The following table gives the calculated transverse speed of sound, maximum zone-centre phonon frequency without LO shift, minimum optical phonon frequency and elastic constant C13 of 12 crystals of space group P-6m2. The calculations were carried out with MACE-MPA-0 in MACE 0.3.16.

| crystal | transverse speed of sound (km/s) | max. phonon at Γ, no LO shift (cm⁻¹) | min. optical phonon at Γ (cm⁻¹) | C13 (GPa) |
|---|---|---|---|---|
| TaVBe2C2 | 4.910 | 786.60 | 184 | 152.98 |
| NbCo6Mo | 3.364 | 257.53 | 124 | 143.48 |
| Ni2SnBi | 2.069 | 207.25 | 107 | 61.22 |
| Ru6WMo | 3.569 | 192.84 | 99 | 212.14 |
| W2P3 | 2.857 | 471.24 | 85 | 176.18 |
| Ni6WMo | 2.842 | 219.10 | 85 | 140.46 |
| MnFe2Pd | 2.299 | 215.83 | 74 | 62.00 |
| W4MoN5 | 3.729 | 581.57 | 73 | 257.55 |
| TaNb4C2N3 | 3.675 | 572.67 | 65 | 214.14 |
| CoAg3 | 1.844 | 181.64 | 46 | 57.76 |
| Co4GeSn | 2.078 | 289.77 | -89 | 97.96 |
| TiCo4Ge | 2.432 | 270.45 | -129 | 121.60 |

In general, a higher transverse speed of sound is accompanied by a higher elastic constant C13, although the relation is not strict. The tendency does not hold for TaVBe2C2 and Ru6WMo. Here TaVBe2C2 has the higher transverse speed of sound (4.910 km/s, against 3.569 km/s for Ru6WMo), but its elastic constant C13, 152.98 GPa, is lower than the 212.14 GPa found for Ru6WMo.

In the table, imaginary phonon frequencies are listed as negative values, and any such value indicates that the structure is not stable in the form considered.